Calculations with PBE in SIESTA give the minimum direct gaps of the 13 crystals that contain arsenic listed in the table below. The crystal structures had been relaxed beforehand with another method, PBEsol. Unlike the other columns, the mean atomic mass is not calculated but follows from the formula alone.

```
crystal              mean atomic mass (u)  minimum direct gap (eV)
Al2Ga3As2P3 (Imm2)                     51                     1.53
Al4SbAs3 (R3m)                         57                     0.91
AlGa2As2P (Cm)                         58                     1.49
Al2InAs2P (P3m1)                       58                     1.03
Ga6SbAsP4 (Cm)                         62                     0.88
Ga3As2P (P3m1)                         65                     1.01
Al3In2As5 (R3m)                        69                     0.77
Ga3In2As3P2 (Cm)                       73                     0.60
AlGa2InAs4 (P-4m2)                     73                     0.52
AlGa2SbAs2 (Pmn2_1)                    73                     0.69
AlGaIn2As4 (Pmm2)                      78                     0.45
Ga3SbAs2 (Imm2)                        80                     0.17
In5As2P3 (R3m)                         82                     0.31
```

Crystals with a larger minimum direct gap tend to have a lower mean atomic mass, though the rule is not without exceptions. AlGa2As2P is an exception: its minimum direct gap is larger than that of Al4SbAs3 (1.49 eV against 0.91 eV), yet its mean atomic mass is higher, 58 u against 57 u. Of all the crystals in the table, Al2Ga3As2P3 has the largest minimum direct gap, 1.53 eV, and Ga3SbAs2 the smallest, 0.17 eV. It is useful to split the table. The 7 crystals that contain phosphorus average 0.98 eV in minimum direct gap, while the others average 0.58 eV.